# Maximum atomic spin moment and maximum gap near the Fermi level across point defects in crystals that contain magnesium

Below are 8 point defects in crystals that contain magnesium with their maximum atomic spin moment and maximum gap near the Fermi level, all computed at the PBE0@PBE level using GPAW. The structures had been relaxed beforehand with PBEsol.

```
crystal       crystal structure                        defect  max. spin moment of an atom (μB)  max. gap near the Fermi level (eV)
MgSO4                      Pnma                       3.12% N                               0.3                                 4.3
MgSiN2                   Pna2_1     C-doped, cell of 32 atoms                               0.2                                 3.2
Mg4AsCl5                  P-62m     S-doped, cell of 30 atoms                               0.2                                 3.0
Mg2HfSiO6                    R3    Sb-doped, cell of 40 atoms                               0.2                                 3.0
Mg3B2O6                    Pnnm                      12.5% Hg                               0.3                                 3.9
Mg2NCl                     R-3m  Mg vacancy, cell of 27 atoms                               0.2                                 3.0
Sr2MgH6                   P-3m1   H vacancy, cell of 26 atoms                               0.0                                 1.9
BaLi2MgAsPO8                 P3                      16.7% Hg                               0.3                                 3.2
```

Crystals with a larger maximum atomic spin moment tend to have a larger maximum gap near the Fermi level as well. Mean maximum gap near the Fermi level: 3.6 eV for the 4 crystals that contain oxygen, 2.8 eV for the others. In this set, the maximum gap near the Fermi level is largest for MgSO4 with 3.12% N (4.3 eV) and smallest for the H vacancy in Sr2MgH6 (1.9 eV).